# Table of calculated lattice parameter c, density and mean nearest-neighbour distance: crystals of space group Pbcn

The following table gives the lattice parameter c, density and mean nearest-neighbour distance of 9 crystals of space group Pbcn, as calculated in SevenNet with SevenNet-l3i5.

\begin{tabular}{lrrr}
\hline
crystal & c (Å) & density (g/cm³) & mean nearest-neighbour distance (Å) \\
\hline
TiO2 & 4.93 & 4.20 & 1.88 \\
GeO2 & 4.84 & 6.09 & 1.89 \\
MgH2 & 4.94 & 1.45 & 1.92 \\
Ga2O3 & 5.19 & 6.34 & 1.97 \\
HfO2 & 5.26 & 9.37 & 2.05 \\
SnO2 & 5.31 & 6.74 & 2.07 \\
Mo2C & 5.24 & 8.95 & 2.11 \\
In2O3 & 5.69 & 7.17 & 2.17 \\
Ta2C & 5.39 & 14.63 & 2.18 \\
\hline
\end{tabular}

The lattice parameter c and the mean nearest-neighbour distance mostly move in the same direction. A crystal with a larger lattice parameter c usually also has a larger mean nearest-neighbour distance. Comparing TiO2 with GeO2 shows an exception. The lattice parameter c of TiO2 is larger (4.93 Å against 4.84 Å), while its mean nearest-neighbour distance is smaller (1.88 Å against 1.89 Å). The lattice parameter c ranges from 4.84 Å for GeO2 to 5.69 Å for In2O3.